Minimum direct gaps for a set of crystals of space group Pm

Calculations with PBE in GPAW 26.7.0 gave the minimum direct gaps of 9 crystals of space group Pm, which are collected in this table. Before these calculations, all structures had been relaxed with PBEsol. The mean atomic mass in the table was not a result of the calculations but followed from the formula. Some of these crystals exist only on paper, and calculations of this kind could not show whether all of them can be made.

\begin{tabular}{lrr}
\hline
crystal & minimum direct gap (eV) & mean atomic mass (u) \\
\hline
Al6Sb2AsP3 & 0.69 & 47.77 \\
Zn3CdTe4 & 1.12 & 102.37 \\
Al3Ga3In2N8 & 1.15 & 39.49 \\
Mg2ZnCdS4 & 2.13 & 44.33 \\
Rb2TaNbO6 & 2.51 & 54.08 \\
WSiO5 & 2.62 & 41.70 \\
Zr2TiPb3O9 & 2.79 & 66.39 \\
LiNbAlSbO6 & 2.88 & 34.46 \\
Pb2SeSO6 & 2.96 & 62.14 \\
\hline
\end{tabular}

Within this table, no clear connection was found between the minimum direct gap of a crystal and its mean atomic mass. A mean minimum direct gap of 2.75 eV was found for the 5 crystals that contain oxygen, compared with 1.27 eV for the remaining ones.